Here are the density of states near the Fermi level, density and volume per atom of 7 crystals that contain gold, as obtained from SCAN calculations with GPAW 26.7.0.

\begin{tabular}{lrrrr}
\hline
crystal & structure & DOS within 0.2 eV of the Fermi level (states/eV per atom) & density (g/cm³) & volume per atom (Å³) \\
\hline
AlAu2Sn & P-6m2 & 0.3 & 11.159 & 20.08 \\
Al2Au & antifluorite & 0.3 & 7.791 & 17.83 \\
In4Au & C2/m & 0.4 & 8.969 & 24.30 \\
TiAu & CsCl type & 0.7 & 11.967 & 16.99 \\
MgAu & CsCl type & 0.3 & 10.765 & 17.07 \\
LiAu3 & Cu3Au type & 0.3 & 15.408 & 16.11 \\
Au2GeS3 & Imm2 & 0.2 & 6.926 & 22.49 \\
\hline
\end{tabular}

- In4Au has the largest volume per atom in the table at 24.30 Å³, and LiAu3 the smallest volume per atom at 16.11 Å³.
- There is a tendency for the density to be lower where the volume per atom is larger.
- The trend breaks for AlAu2Sn and Al2Au. Although AlAu2Sn has the larger volume per atom of the two (20.08 Å³ and 17.83 Å³), its density is higher, at 11.159 g/cm³ against 7.791 g/cm³.
- Although the atoms in AlAu2Sn take up more room, AlAu2Sn has the higher density because its atoms are heavier on average, 135 u compared with 84 u for Al2Au. Since density is mean atomic mass over volume per atom, that accounts for it fully.